# Calculated minimum direct gaps for crystals that contain arsenic

For this comparison I took 9 crystals that contain arsenic and calculated their minimum direct gaps with LDA, using SIESTA. All structures were first relaxed with r2SCAN, and the calculations start from those. Unlike the other values, the mean atomic mass comes straight from the chemical formula.

```
crystal,structure,minimum direct gap (eV),mean atomic mass (u)
In4AsP3,P-43m,0.22,78
Ga7BAs8,Pm,0.44,69
Ga6AsP5,P3m1,0.96,54
Al6As5P,P3m1,1.76,47
BaSrAs2O6,Cm,1.79,47
Al5GaAs3P3,P3m1,1.65,44
Rb2KAsF6,Fm-3m,4.42,40
KNa2AsO4,I-42m,3.81,28
B6AsN5,Cm,1.35,17
```

As a rule of thumb, the mean atomic mass and the minimum direct gap pull in opposite directions here: where the mean atomic mass is higher, the minimum direct gap tends to be smaller. The rule does not hold for BaSrAs2O6 compared with B6AsN5. Its mean atomic mass is higher (47 u versus 17 u), but its minimum direct gap is larger (1.79 eV versus 1.35 eV).

I should add that calculations of this kind say nothing about whether every one of these crystals can be made. Some exist only on paper.